### Table of surface energy, work function and density of states near the Fermi level for films with (110) faces

Below are the surface energy, work function and density of states near the Fermi level of 7 films with (110) faces. The calculations used PBEsol as implemented in GPAW.

```
crystal,crystal structure,film,surface energy (J/m²),work function (eV),DOS within 0.2 eV of the Fermi level (states/eV per atom)
LiIn(110),CsCl type,18.9 Å,0.48,3.6,0.325
LuS(110),rock salt,7.5 Å,1.18,3.2,0.447
AlCu(110),P4/mmm,3.9 Å,1.31,4.5,0.385
Zr2ZnPd(110),P4/mmm,7.1 Å,1.80,4.1,1.273
CoNiSi4(110),I4_1/amd,5.7 Å,1.86,5.0,0.576
TiSi2(110),Fddd,8.2 Å,2.46,4.1,0.564
W5Mo2(110),C2/m,4.3 Å,3.55,4.6,1.032
```

Crystals with a higher surface energy mostly have a higher density of states near the Fermi level as well. The tendency does not hold for TiSi2(110) and Zr2ZnPd(110). Although TiSi2(110) has a higher surface energy (2.46 J/m² against 1.80 J/m²), its density of states near the Fermi level of 0.564 states/eV per atom is lower than the 1.273 states/eV per atom of Zr2ZnPd(110). Of all entries, Zr2ZnPd(110) has the highest density of states near the Fermi level (1.273 states/eV per atom) and LiIn(110) the lowest density of states near the Fermi level (0.325 states/eV per atom).